### Calculated band gaps of crystals that contain indium

This entry covers 9 crystals that contain indium. Their band gaps were calculated with r2SCAN, using GPAW. PBE+D3(BJ) was used for the preceding structure relaxation. Mean atomic masses are taken from the formulas.

| crystal | band gap (eV) | mean atomic mass (u) |
|---|---|---|
| InAuSe2 (P3m1) | 0.000 | 117 |
| In4Te2SeS (P3m1) | 0.414 | 103 |
| InSe (P-6m2) | 0.676 | 97 |
| In2Se3 (P3m1) | 0.000 | 93 |
| In2Se3 (Imm2) | 0.567 | 93 |
| In4TeSeS2 (P3m1) | 0.396 | 91 |
| Ga3InTeSe3 (P3m1) | 0.240 | 86 |
| In2PBr (R3m) | 1.395 | 85 |
| ScIn2AsP2 (P-6m2) | 0.000 | 69 |

Knowing the band gap of a crystal in this table says little about its mean atomic mass.